Crystals that contain nitrogen and their calculated densities of states near the Fermi level

The table below lists the densities of states near the Fermi level of 20 crystals that contain nitrogen, as calculated with rSCAN in Quantum ESPRESSO 7.5. The crystal structures used here had previously been relaxed with r2SCAN. Unlike the other columns, the mean atomic mass is not calculated but obtained from the formula of each crystal.

| crystal | mean atomic mass (u) | DOS within 0.2 eV of the Fermi level (states/eV per atom) |
|---|---|---|
| HfWN (Cm) | 125 | 0.31 |
| KWN2F (P4/mmm) | 54 | 0.32 |
| TiNbCN (P4/mmm) | 42 | 0.37 |
| TaNb4N5 (Cm) | 62 | 0.07 |
| Ti2CN (Pmm2) | 30 | 0.66 |
| VN (NiAs type) | 32 | 0.49 |
| HfMoN2 (P-6m2) | 76 | 0.24 |
| Al2PN (P-3m1) | 25 | 0.28 |
| ZrNbCN (P4/mmm) | 53 | 0.36 |
| B2PN (P-3m1) | 17 | 0.27 |
| CrN (P6_3/mmc) | 33 | 0.66 |
| ScTiN2 (P4/mmm) | 30 | 0.28 |
| RbWN2F (P4/mmm) | 63 | 0.35 |
| WMo3N4 (P-3m1) | 66 | 0.35 |
| NbMoN2 (P-3m1) | 54 | 0.39 |
| CsWN2F (P4/mmm) | 73 | 0.39 |
| TiWN (Cm) | 82 | 0.34 |
| HfNbCN (P4/mmm) | 74 | 0.34 |
| ZrCuN2 (P3m1) | 46 | 0.92 |
| TiNbN2 (P4/mmm) | 42 | 0.46 |

- The density of states near the Fermi level is highest for ZrCuN2, which reaches 0.92 states/eV per atom, and lowest for TaNb4N5, which has 0.07 states/eV per atom.
- No clear tendency links the density of states near the Fermi level with the mean atomic mass in this set of crystals.
- The density of states near the Fermi level increases steadily along KWN2F 0.32 states/eV per atom, RbWN2F 0.35 states/eV per atom, CsWN2F 0.39 states/eV per atom, where one element is replaced by the next one down its group.